Using GPAW with SCAN, the densities of states near the Fermi level were calculated for 12 crystals of three elements. The table below shows what came out. These calculations did not relax the structures themselves. The structures had already been relaxed with PBEsol. The mean atomic mass is given for reference. It follows from the formula and is not something the calculations produce.

```
crystal   structure  mean atomic mass (u)  DOS within 0.2 eV of the Fermi level (states/eV per atom)
Al4CuRh      P4/mmm                  45.7                                                      0.450
InAuSe2        P3m1                 117.4                                                      0.170
YInCu2      Heusler                  82.7                                                      0.309
Lu3PbC        Pm-3m                 148.8                                                      0.410
CoRu2Si6       Immm                  47.7                                                      0.290
ZrHfC2       P4/mmm                  73.4                                                      0.119
TlCu4Se3     P4/mmm                  86.9                                                      0.325
WSiGe          I4mm                  94.9                                                      0.089
KLaSi4         Pmmm                  48.4                                                      0.305
CoPt2Si6       Immm                  68.6                                                      0.150
Sc3InB        Pm-3m                  52.1                                                      0.795
GaCd3N        Pm-3m                  84.2                                                      0.550
```

If we compare the density of states near the Fermi level with the mean atomic mass, no clear pattern appears. Knowing one of them here does not tell us much about the other. The crystal with the highest density of states near the Fermi level is Sc3InB (0.795 states/eV per atom), and the one with the lowest density of states near the Fermi level is WSiGe (0.089 states/eV per atom). We can split the table into two groups. The 4 crystals that contain silicon have an average density of states near the Fermi level of 0.208 states/eV per atom, and the other crystals average 0.391 states/eV per atom.